Calculated density and lattice parameter a for crystals of space group P-3m1 that contain nitrogen

The following table gives the density and lattice parameter a for 10 crystals of space group P-3m1 that contain nitrogen. These values come from PET-MAD-S 1.6 calculations carried out in UPET 0.3.1. The column of mean atomic mass is determined by the formula, not by the calculations.

| crystal | density (g/cm³) | a (Å) | mean atomic mass (u) |
|---|---|---|---|
| Hf2NbN3 | 11.9 | 3.2114 | 82 |
| Hf2TiN3 | 11.3 | 3.1511 | 74 |
| Hf2Ti2AlN3 | 8.7 | 3.0964 | 65 |
| GaIn2N3 | 8.2 | 3.1901 | 57 |
| Zr2NbN3 | 7.5 | 3.2424 | 53 |
| ZrV2N3 | 6.6 | 3.1085 | 39 |
| Ti2NbN3 | 6.4 | 3.0188 | 38 |
| Ti2NbCN2 | 6.2 | 3.0359 | 38 |
| Ti8Al4CN3 | 4.2 | 3.0153 | 34 |
| Al2GaN3 | 5.3 | 2.8981 | 28 |

Zr2NbN3 has the largest lattice parameter a in the table, and Al2GaN3 has the smallest lattice parameter a. Where the lattice parameter a is larger, the mean atomic mass is usually higher too. Compared with Hf2TiN3, Zr2NbN3 has a larger lattice parameter a (3.2424 Å against 3.1511 Å) but a lower mean atomic mass (53 u against 74 u), contrary to the trend. In the series Ti2NbN3 3.0188 Å, Zr2NbN3 3.2424 Å, Hf2NbN3 3.2114 Å, the lattice parameter a does not change in one direction down the group.